The table below lists the maximum atomic spin moment, volume per atom, density and formation energy of 6 crystals of three elements, all calculated with r2SCAN in the unnamed code.

| crystal | structure | max. spin moment of an atom (μB) | volume per atom (Å³) | density (g/cm³) | formation energy (eV/atom) |
|---|---|---|---|---|---|
| TiCoF6 | Fm-3m | 2.7 | 14.446 | 3.17 | -3.0903 |
| Na3CrF6 | P-31c | 2.4 | 13.389 | 2.91 | -3.0856 |
| Pr3GaC | Pm-3m | 2.0 | 25.504 | 6.57 | -0.4415 |
| Sc2InCo | P4/mmm | 1.5 | 19.080 | 5.74 | -0.4926 |
| BaVS3 | P6_3/mmc | 1.1 | 22.414 | 4.21 | -1.6554 |
| MgCuO2 | P-6m2 | 0.3 | 10.823 | 4.60 | -1.7555 |

Compare the formation energy with the density: where one is higher, the other is usually higher too. A counterexample is found in Na3CrF6 and TiCoF6: -3.0856 eV/atom against -3.0903 eV/atom in formation energy, so Na3CrF6 has the higher formation energy, but 2.91 g/cm³ against 3.17 g/cm³ in density, so its density is lower.